### Computed values of density of states near the Fermi level and maximum atomic spin moment for point defects in crystals that contain cobalt

In the table I have put together the density of states near the Fermi level and maximum atomic spin moment of 16 point defects in crystals that contain cobalt. I calculated every value myself in GPAW at the PBE level.

```
crystal,crystal structure,defect,DOS within 0.4 eV of the Fermi level (states/eV per atom),max. spin moment of an atom (μB)
Mn2CoCuSb2,R3m,"Co vacancy, cell of 23 atoms",0.39,3.826
AlCo,CsCl type,"Co vacancy, cell of 31 atoms",0.46,0.101
Sr2Co2O5,P4/mmm,25% Mn,0.48,3.405
Co9S8,Fm-3m,"Co-on-S antisite (4-fold site), cell of 34 atoms",0.53,2.050
NbCo3,P4/mmm,"16.7% Pt, −2% biaxial strain in the (001) plane",0.75,0.642
VCo2Sn,Heusler,25% Al,0.79,1.444
BeCo,CsCl type,"Ga-doped, cell of 32 atoms",0.88,0.492
CoNiCu4,R-3m,"Ni-on-Co antisite, cell of 24 atoms",0.99,1.620
Zr2Co21B6,Fm-3m,"O interstitial, cell of 30 atoms",1.03,1.518
Co,fcc,"Nb-doped, cell of 27 atoms",1.17,1.751
FeCoNi,P3m1,"Ni-on-Fe antisite, +1.5% biaxial strain in the (0001) plane, cell of 27 atoms",1.19,2.598
Co3Ir,P6_3/mmc,"Cu-doped, cell of 24 atoms",1.25,1.648
HfCo2,cubic Laves,"Co-on-Hf antisite, cell of 24 atoms",1.30,1.256
TaCo2,cubic Laves,"Zr-doped, cell of 24 atoms",1.42,0.437
TiCrCo4,F-43m,"Co-on-Ti antisite, cell of 24 atoms",1.50,2.386
TiNbCo4,F-43m,"Mo-doped, cell of 24 atoms",1.55,0.467
```

I could not find any clear relation between the density of states near the Fermi level and the maximum atomic spin moment in this table.